This table gives computed maximum atomic spin moment and distance to the site's neighbours for 10 chlorine-doped crystals that contain oxygen. The calculations used PBEsol as implemented in the unnamed plane-wave code.

```
crystal    crystal structure                      defect  max. spin moment of an atom (μB)  mean distance to neighbours (Å)
La2Si2O7              P2_1/m  Cl-doped, cell of 44 atoms                              0.10                             2.09
Ni2SiO4               spinel  Cl-doped, cell of 28 atoms                              1.54                             2.14
MnCrO4                  Cmmm  Cl-doped, cell of 24 atoms                              2.14                             2.20
BaLa2PdO5             P4/mbm  Cl-doped, cell of 36 atoms                              0.55                             2.29
TiSiO4                    P2  Cl-doped, cell of 36 atoms                              0.26                             2.34
CaCO3                   R-3c  Cl-doped, cell of 40 atoms                              0.20                             2.36
Ba2LaRuO6                P-1  Cl-doped, cell of 40 atoms                              1.53                             2.38
GdTaO4                  C2/c  Cl-doped, cell of 24 atoms                              6.77                             2.43
Sc2AlGaO6                 Cm  Cl-doped, cell of 40 atoms                              0.15                             2.51
LuScSi2O7                 C2  Cl-doped, cell of 33 atoms                              0.19                             2.73
```

The table gives no clear link between the distance to the site's neighbours and the maximum atomic spin moment. The maximum atomic spin moment reaches its maximum of 6.77 μB for Cl-doped GdTaO4. Its minimum, 0.10 μB, belongs to Cl-doped La2Si2O7.